Calculated band gap, ionisation energy and electron affinity of films that contain germanium

Calculated values of the band gap, ionisation energy and electron affinity are reported for 12 films that contain germanium. SIESTA was used throughout, with AM05 as the method. Prior to these calculations, all structures were relaxed at the PBEsol level.

```
crystal	crystal structure	film	band gap (eV)	ionisation energy (eV)	electron affinity (eV)
MgGeN2(100)	Pna2_1	13.7 Å	1.48	4.6	3.12
SiGe(010)	C2/c	11.8 Å, H-capped	0.99	4.3	3.35
SiGeSn2(11-20)	R3m	6.4 Å, H-capped	1.19	4.6	3.38
Si3Ge2(001)	C2/m	10.6 Å, H-capped	1.27	4.7	3.46
ZrGeO4(001)	–	10 Å, O at the surface	3.74	7.3	3.52
Ge3TeSeS(11-20)	P3m1	7.9 Å	0.84	4.8	3.96
SiGeAs2O(010)	Cc	6.3 Å	0.93	5.0	4.05
Ge2PNO(010)	Cc	12.4 Å	1.36	5.5	4.14
ZrGeSeO3(001)	–	10 Å, Se at the surface	0.30	4.7	4.42
InAgGe2O6(11-20)	R-3	10.4 Å	1.27	6.8	5.51
GeO2(110)	rutile	6.3 Å	1.79	7.9	6.09
GeSnO4(001)	P-42_1m	6.1 Å	1.25	7.7	6.42
```

The highest ionisation energy in the table is found for GeO2(110) (7.9 eV), and the lowest for SiGe(010) (4.3 eV). On the whole, crystals with a larger electron affinity are found to have a higher ionisation energy. This tendency does not hold for ZrGeSeO3(001) and ZrGeO4(001). Although ZrGeSeO3(001) has the larger electron affinity of the two (4.42 eV against 3.52 eV), its ionisation energy, 4.7 eV, is lower than that of ZrGeO4(001), 7.3 eV. A mean ionisation energy of 6.4 eV is obtained for the 7 crystals that contain oxygen, and one of 4.6 eV for the remaining crystals. Nearly the same electron affinity is calculated for Si3Ge2(001) (3.46 eV) and ZrGeO4(001) (3.52 eV), while the values of the ionisation energy, 4.7 eV and 7.3 eV, are clearly different.